Calculations with PBEsol in VASP 6.6.1 supplied the maximum atomic spin moment, product of resistivity and mean free path, volume per atom and density shown here for 10 crystals of space group P4/mmm.

| crystal | max. spin moment of an atom (μB) | resistivity × mean free path (×10⁻¹⁶ Ω m²) | volume per atom (Å³) | density (g/cm³) |
|---|---|---|---|---|
| FeCo3 | 2.37 | 5.563 | 10.569 | 9.138 |
| Co3Ir | 1.65 | 4.983 | 11.359 | 13.486 |
| NiCu2Ru | 0.67 | 7.123 | 11.791 | 10.100 |
| FeCo2Pd | 2.77 | 7.040 | 11.801 | 9.854 |
| Co2IrRu | 0.76 | 4.428 | 11.947 | 14.286 |
| CoPd | 1.88 | 6.243 | 12.672 | 10.834 |
| NiAg | 0.28 | 7.345 | 13.436 | 10.293 |
| FeCuPt2 | 3.14 | 8.492 | 13.441 | 15.738 |
| FeAg | 2.80 | 7.337 | 14.197 | 9.574 |
| ZrVGe2 | 0.56 | 15.636 | 17.760 | 6.719 |

Values of product of resistivity and mean free path range from 4.428 ×10⁻¹⁶ Ω m² for Co2IrRu up to 15.636 ×10⁻¹⁶ Ω m² for ZrVGe2. Across the table, product of resistivity and mean free path mostly increases along with volume per atom, so a larger volume per atom tends to mean a larger product of resistivity and mean free path. Consider Co2IrRu and FeCo3. Although the volume per atom of Co2IrRu is larger (11.947 Å³ against 10.569 Å³), its product of resistivity and mean free path is smaller: 4.428 ×10⁻¹⁶ Ω m² against 5.563 ×10⁻¹⁶ Ω m². Mean product of resistivity and mean free path: 5.651 ×10⁻¹⁶ Ω m² for the 5 crystals that contain cobalt, 9.187 ×10⁻¹⁶ Ω m² for the others.